Crystals of space group C2/m that contain selenium: lattice parameter c and Poisson's ratio

This brief covers 6 crystals of space group C2/m that contain selenium. Their lattice parameter c and Poisson's ratio, as listed in the table, were calculated with r2SCAN in the unnamed code.

```
crystal       c (Å)  Poisson's ratio
Mg6Te5Se     7.1897             0.22
AlGaHgSe2    6.5217             0.27
GeSnSeS3     7.3913             0.24
GeSn2Se4     6.9134             0.33
Mg6TeSe5     6.8024             0.22
GeSn2Te2Se2  7.1093             0.34
```

For the 3 crystals that contain germanium, the Poisson's ratio averages 0.30. The remaining crystals average 0.24. No clear relation between Poisson's ratio and lattice parameter c is evident in this table.

Not all of the crystals considered here are necessarily obtainable, as calculations of this kind cannot show this. Some exist only as computed structures.